Survey of crystals that contain tantalum with respect to densities of states near the Fermi level

For 9 crystals that contain tantalum, the densities of states near the Fermi level were calculated with v2-sregTM using VASP 6.6.1. The results are collected in the following table. The atomic positions and cell parameters were fixed at the result of a preceding relaxation with r2SCAN. Mean atomic masses are included for reference. They follow from the formula and are not outputs of the calculations.

| crystal | structure | DOS within 0.2 eV of the Fermi level (states/eV per atom) | mean atomic mass (u) |
|---|---|---|---|
| Ta2Cu3 | I4/mmm | 0.84 | 110.51 |
| Ba2TiTaO6 | Fm-3m | 0.23 | 59.95 |
| Sr2TaFeO6 | P4/mmm | 0.24 | 50.80 |
| TaPd8 | I4/mmm | 0.77 | 114.70 |
| SrTaO3 | cubic perovskite | 0.23 | 63.31 |
| TaRu3Si2 | P4/mmm | 0.54 | 90.05 |
| Ta2N | P-31m | 0.34 | 125.30 |
| BaTa2PbO6 | P4/mmm | 0.34 | 80.24 |
| Ta6InSn | Pm-3 | 1.35 | 164.90 |

The 4 crystals that contain oxygen have a mean density of states near the Fermi level of 0.26 states/eV per atom, compared with 0.77 states/eV per atom for the remaining ones. As a rule, the crystals whose mean atomic mass is higher are also those whose density of states near the Fermi level is higher. The tendency is not without exceptions. The tendency does not hold for Ta2N and Ta2Cu3: with 125.30 u the mean atomic mass of Ta2N is higher than the 110.51 u of Ta2Cu3, while the density of states near the Fermi level of Ta2N, 0.34 states/eV per atom, is lower than that of Ta2Cu3, 0.84 states/eV per atom.